# Data set of gap between filled and empty levels and substitution energy for potassium-doped crystals

The gap between filled and empty levels and substitution energy given here for 15 potassium-doped crystals were obtained by calculation, using PBEsol as implemented in VASP.

| crystal | crystal structure | defect | gap between filled and empty levels (eV) | substitution energy (eV) |
|---|---|---|---|---|
| BaSrCa2Sn2 | Pmn2_1 | K-doped, cell of 24 atoms | 0.000 | 1.51 |
| SrB4S7 | Pmn2_1 | K-doped, cell of 48 atoms | 0.000 | 3.11 |
| RbMo3Te3 | P6_3/m | K-doped, cell of 28 atoms | 0.000 | 0.08 |
| LaAlO3 | R-3c | K-doped, cell of 40 atoms | 0.000 | 8.14 |
| BaSrZrGeO6 | F-43m | K-doped, cell of 40 atoms | 0.000 | 4.30 |
| BaMn2Sb2 | I4/mmm | K-doped, cell of 25 atoms | 0.000 | 1.47 |
| SrPb3Se2S2 | R-3m | K-doped, cell of 32 atoms | 0.000 | 2.52 |
| BaSnO3 | cubic perovskite | K-doped, cell of 35 atoms | 0.000 | 4.36 |
| NaAuO2 | Cmcm | K-doped, cell of 32 atoms | 1.044 | -0.04 |
| Rb3CuO2 | P2_1/c | K-doped, cell of 24 atoms | 1.508 | -0.05 |
| CsRbH2 | P4/mmm | K-doped, cell of 32 atoms | 2.102 | 0.15 |
| CsRb3H4 | Pm-3m | K-doped, cell of 32 atoms | 2.380 | -0.12 |
| NaAlI4 | Pnma | K-doped, cell of 24 atoms | 3.393 | -0.51 |
| Cs2NaLaCl6 | Fm-3m | K-doped, cell of 40 atoms | 4.900 | 0.16 |
| NaF | rock salt | K-doped, cell of 32 atoms | 6.104 | 0.40 |

There is a tendency, with some exceptions, for the substitution energy to be lower in crystals where the gap between filled and empty levels is larger. Not every pair follows the trend. K-doped NaF, whose gap between filled and empty levels is larger than that of K-doped Rb3CuO2 (6.104 eV versus 1.508 eV), has a substitution energy of 0.40 eV, which is higher than the -0.05 eV found for K-doped Rb3CuO2. If the table is split into the 5 crystals that contain oxygen and the rest, the mean substitution energy is 3.34 eV for the first group and 0.88 eV for the second.

The energies listed are for neutral defects. Atoms added or removed are exchanged with the pure elements.